### Mean nearest-neighbour distance and density of crystals that contain phosphorus

VASP calculations with PBEsol gave the mean nearest-neighbour distance and density of the 9 crystals that contain phosphorus in the table. Mean atomic masses come from the chemical formulas, not from the calculations.

| crystal | mean nearest-neighbour distance (Å) | density (g/cm³) | mean atomic mass (u) |
|---|---|---|---|
| BiP (zinc blende) | 2.775 | 6.058 | 119.98 |
| Cd2PI (P3m1) | 2.593 | 5.130 | 95.67 |
| CeGaNi2P (I4mm) | 2.422 | 7.853 | 71.64 |
| AlIn4P5 (Cm) | 2.472 | 4.383 | 64.11 |
| GaInP2 (Aem2) | 2.401 | 4.532 | 61.62 |
| BaLiP (P6_3/mmc) | 2.839 | 3.931 | 58.41 |
| Ga3PN2 (Imm2) | 2.017 | 5.357 | 44.69 |
| BeGeP2 (I-42d) | 2.199 | 3.454 | 35.90 |
| BPO4 (C2) | 1.441 | 2.808 | 17.63 |

In this table, a larger mean nearest-neighbour distance usually comes with a higher mean atomic mass. The tendency fails for BaLiP compared with CeGaNi2P. Its mean nearest-neighbour distance is larger (2.839 Å against 2.422 Å), but its mean atomic mass is lower (58.41 u against 71.64 u).